# Worked example: volume per atom, Debye temperature and elastic constant C33 of crystals of two elements

Using VASP 6.6.1 at the r2SCAN+rVV10 level, we computed the volume per atom, Debye temperature and elastic constant C33 of 9 crystals of two elements. The table collects these results. The mean atomic mass in the table is not a result of the calculations. It follows from the formula alone.

| crystal | structure | volume per atom (Å³) | mean atomic mass (u) | elastic Debye temperature (K) | C33 (GPa) |
|---|---|---|---|---|---|
| Si7Sn | I-42m | 21.6 | 39 | 527.97 | 149.9 |
| TaSi2 | P6_222 | 14.4 | 79 | 562.88 | 498.8 |
| Si7Pb | I-42m | 22.0 | 50 | 450.27 | 140.9 |
| InN | wurtzite | 15.5 | 64 | 380.03 | 230.4 |
| PdBi2 | I4/mmm | 24.7 | 175 | 136.47 | 66.9 |
| NbB2 | P6/mmm | 9.3 | 38 | 857.34 | 444.0 |
| Tl2Te5 | I4/m | 35.1 | 150 | 143.43 | 49.5 |
| CrSi2 | P6_422 | 11.5 | 36 | 852.49 | 464.2 |
| CdTe | wurtzite | 34.7 | 120 | 155.68 | 71.8 |

No crystal in the table exceeds TaSi2 in elastic constant C33 (498.8 GPa), and none falls below Tl2Te5 (49.5 GPa). In most cases, the crystal with the higher elastic constant C33 has the smaller volume per atom. Compare TaSi2 with NbB2. Although TaSi2 has the higher elastic constant C33 of the two (498.8 GPa against 444.0 GPa), its volume per atom of 14.4 Å³ is larger than the 9.3 Å³ of NbB2.